The numbers in this table are calculated, not measured: outward shift of the neighbours, maximum shift of a host atom and density of states near the Fermi level for 11 point defects in crystals that contain selenium, from PBE+D3(BJ) runs in VASP 6.6.1.

| crystal | crystal structure | defect | mean outward shift of neighbours (Å) | max. shift of a host atom (Å) | DOS within 0.4 eV of the Fermi level (states/eV per atom) |
|---|---|---|---|---|---|
| NbW3SeS7 | P3m1 | S vacancy (site 4 of 7), cell of 35 atoms | 0.11 | 0.19 | 0.195 |
| Pt2Sn2Se7S | P3m1 | Pt vacancy (next to 3 S and 3 Se), cell of 35 atoms | 0.08 | 0.26 | 0.328 |
| NbSeS | P6_3mc | Nb vacancy, cell of 23 atoms | 0.06 | 0.54 | 0.544 |
| Pt2Se3S | P3m1 | Se-on-S antisite, cell of 24 atoms | 0.04 | 0.09 | 0.238 |
| Hf2TeSe2S | P3m1 | Se-on-S antisite, cell of 24 atoms | 0.04 | 0.05 | 0.466 |
| TaSe2 | P6_3/mmc | Ta vacancy, cell of 23 atoms | 0.03 | 0.10 | 0.579 |
| TiMoSe2S2 | P3m1 | Mo vacancy, cell of 23 atoms | 0.03 | 0.44 | 0.481 |
| ZrTiSe2S2 | P-3m1 | S-on-Se antisite, cell of 24 atoms | −0.04 | 0.04 | 0.187 |
| NbMo3Se8 | Pmm2 | Mo vacancy (site 3 of 3), cell of 23 atoms | −0.04 | 0.05 | 0.638 |
| ScSbTeSe2 | R3m | Se-on-Te antisite (next to 3 Sb), cell of 30 atoms | −0.04 | 0.04 | 0.180 |
| VWSe4 | P-6m2 | V-on-W antisite, cell of 24 atoms | −0.05 | 0.05 | 0.416 |

In most cases the crystal with the larger outward shift of the neighbours also has the larger maximum shift of a host atom. Compare the S vacancy in NbW3SeS7 with the Nb vacancy in NbSeS: outward shift of the neighbours is 0.11 Å and 0.06 Å, maximum shift of a host atom is 0.19 Å and 0.54 Å. So the S vacancy in NbW3SeS7 has the larger outward shift of the neighbours but the smaller maximum shift of a host atom.